Minimum direct gap and mean nearest-neighbour distance for a set of crystals that contain magnesium

Calculated minimum direct gap and mean nearest-neighbour distance are tabulated for 12 crystals that contain magnesium. Calculations were done with BLYP in VASP. No calculation was needed for the mean atomic mass, which follows directly from the formula.

| crystal | structure | mean atomic mass (u) | minimum direct gap (eV) | mean nearest-neighbour distance (Å) |
|---|---|---|---|---|
| MgSiP2 | I-42d | 28.6 | 1.738 | 2.368 |
| Mg3BeTe4 | P-43m | 74.0 | 2.284 | 2.663 |
| MgO | CsCl type | 20.2 | 3.373 | 2.311 |
| MgScS2I | I-4m2 | 52.1 | 2.014 | 2.606 |
| Mg4TeSe2S | Cm | 51.9 | 1.964 | 2.588 |
| Mg2C3 | C2/m | 16.9 | 2.108 | 1.695 |
| MgO | R-3m | 20.2 | 4.074 | 2.134 |
| MgCN2 | R-3m | 16.1 | 4.678 | 1.483 |
| MgZrN2 | P3m1 | 35.9 | 2.968 | 2.110 |
| Mg4CdS5 | R3m | 37.0 | 2.196 | 2.496 |
| MgO | rock salt | 20.2 | 4.632 | 2.134 |
| MgO | zinc blende | 20.2 | 3.668 | 2.004 |

A larger mean nearest-neighbour distance mostly goes with a higher mean atomic mass here. The trend is not followed by MgO (CsCl type) and MgZrN2. The mean nearest-neighbour distance of MgO (CsCl type) is larger (2.311 Å, against 2.110 Å for MgZrN2), while the mean atomic mass of MgO (CsCl type), at 20.2 u, is lower than the 35.9 u of MgZrN2. The largest mean nearest-neighbour distance is found for Mg3BeTe4 (2.663 Å), the smallest for MgCN2 (1.483 Å).